I used VASP with HSE06 to calculate the band gap, density and mean nearest-neighbour distance of 9 crystals of space group Pm that contain arsenic, and the table lists the results.

```
crystal,band gap (eV),density (g/cm³),mean nearest-neighbour distance (Å)
Sc3AlGa4As8,1.4,4.3,2.493
Sc2AlGa4InAs8,1.2,4.6,2.492
ScAlGa4In2As8,0.9,4.9,2.489
AlGa4In3As8,0.7,5.2,2.491
Ga4SbAs3,0.5,5.3,2.479
Bi3As5Te6,0.0,7.1,2.758
BiSb2As5Te6,0.0,6.5,2.744
Bi2SbAs5Te6,0.0,6.8,2.748
Sb3As5Te6,0.0,6.3,2.729
```

A larger band gap usually goes with a lower density in this table. Averaged over the 4 crystals that contain tellurium, the density is 6.7 g/cm³. For the rest of the table, the mean is 4.9 g/cm³. Bi3As5Te6 has the highest density in the table, at 7.1 g/cm³, while Sc3AlGa4As8 has the lowest, at 4.3 g/cm³.

Such calculations cannot establish that all of these crystals can be made. Some of them have only been described on paper.